# Calculated values: defect formation energy and outward shift of the neighbours of nitrogen vacancies in crystals that contain nitrogen

Calculation setup: MACE-MPA-0, code MACE 0.3.16. The table gives defect formation energy and outward shift of the neighbours for 12 nitrogen vacancies in crystals that contain nitrogen.

```
crystal     crystal structure                                                                 defect  defect formation energy (eV)  mean outward shift of neighbours (Å)
Si2GeN4                    Pm                              N vacancy (site 5 of 8), cell of 27 atoms                           4.8                                 −0.06
ScInN2                  P-3m1                             N vacancy (next to 6 Sc), cell of 35 atoms                           3.7                                  0.14
Sc4AlN5                  R-3m                              N vacancy (site 3 of 3), cell of 39 atoms                           3.4                                  0.09
Hf2Ti3C2N3                R3m                              N vacancy (site 3 of 3), cell of 39 atoms                           3.3                                  0.06
HfN                    I4/mmm  N vacancy, +0.75% biaxial strain in the (001) plane, cell of 31 atoms                           3.2                                  0.03
YSc3AlN5                   Cm                     N vacancy (next to 4 Sc and 2 Y), cell of 49 atoms                           2.9                                  0.11
Si3N4                    P31c                              N vacancy (site 4 of 4), cell of 27 atoms                           2.6                                 −0.10
AlN               zinc blende                                            N vacancy, cell of 53 atoms                           2.4                                 −0.06
Si2Ge3SnN8                 Pm                              N vacancy (site 8 of 8), cell of 27 atoms                           2.1                                 −0.04
TiPN3                    Amm2                              N vacancy (next to 1 P), cell of 29 atoms                           1.8                                 −0.18
GaIn3N4                  P3m1                              N vacancy (site 2 of 4), cell of 31 atoms                           1.1                                 −0.12
ZrMoN2                  P-6m2                    N vacancy (next to 3 Mo and 2 Zr), cell of 31 atoms                           0.6                                 −0.10
```

Crystals with a higher defect formation energy tend to have a larger outward shift of the neighbours as well, though not without exceptions. Compare the N vacancy in Si2GeN4 with the N vacancy in YSc3AlN5: defect formation energy 4.8 eV against 2.9 eV, so the N vacancy in Si2GeN4 has the higher defect formation energy. Its outward shift of the neighbours, −0.06 Å, is still smaller than the 0.11 Å of the N vacancy in YSc3AlN5. Of all entries, the N vacancy in Si2GeN4 has the highest defect formation energy, at 4.8 eV. The N vacancy in ZrMoN2 has the lowest, at 0.6 eV.